The following table collects calculated density of states near the Fermi level and change in volume per atom for 11 point defects in crystals that contain gold. We obtain them with HSE06 in the unnamed code.

```
crystal      crystal structure                      defect  DOS within 0.4 eV of the Fermi level (states/eV per atom)  change in volume (%)
Ba3Zn2Au2P4              P-3m1  Cu-doped, cell of 44 atoms                                                      0.056                  -0.4
V2AuPdS4                 P-3m1  Ta-doped, cell of 32 atoms                                                      0.238                   1.9
NbAu2                   P6/mmm                    8.33% Pt                                                      0.244                  -0.9
CaAl8Au4Si                P4mm  Pt-doped, cell of 28 atoms                                                      0.246                  -0.6
CuAu                    P4/mmm  Co-doped, cell of 32 atoms                                                      0.247                   0.4
K2AuBr4                 P4/mmm  Ca-doped, cell of 28 atoms                                                      0.249                  -2.2
Au                         fcc   Y-doped, cell of 27 atoms                                                      0.278                   1.8
AuSn                 NiAs type                    6.25% Ag                                                      0.290                   0.0
In3Au4Sn3                 P3m1  Ag-doped, cell of 30 atoms                                                      0.324                   0.2
TiAu                    P4/nmm  Pt-doped, cell of 32 atoms                                                      0.398                  -0.3
Ta3Au                    Pm-3n  Pt-doped, cell of 32 atoms                                                      0.856                  -0.3
```

Knowing the density of states near the Fermi level of a crystal in this table tells us little about its change in volume per atom. Of all entries, Ta-doped V2AuPdS4 has the largest change in volume per atom, at 1.9 %, and Ca-doped K2AuBr4 the smallest change in volume per atom, at -2.2 %.